# Calculated minimum direct gap and volume per atom of crystals of space group P-3m1

Listed below are 6 crystals of space group P-3m1 with their minimum direct gap and volume per atom. All values were computed with OFR2 using VASP.

| crystal | minimum direct gap (eV) | volume per atom (Å³) |
|---|---|---|
| Sr2CaTe3 | 2.666 | 34.6 |
| La2Se3 | 1.940 | 29.1 |
| Sr2CaSe3 | 2.962 | 28.3 |
| Sr2CaS3 | 3.081 | 25.3 |
| La2O3 | 3.956 | 16.0 |
| Sr2CaO3 | 3.566 | 15.8 |

A larger volume per atom mostly goes with a smaller minimum direct gap in these crystals. Counter to this, Sr2CaTe3 combines a larger volume per atom than La2Se3 (34.6 Å³ against 29.1 Å³) with a larger minimum direct gap (2.666 eV against 1.940 eV). The volume per atom increases steadily down the group: Sr2CaO3 15.8 Å³, Sr2CaS3 25.3 Å³, Sr2CaSe3 28.3 Å³, Sr2CaTe3 34.6 Å³.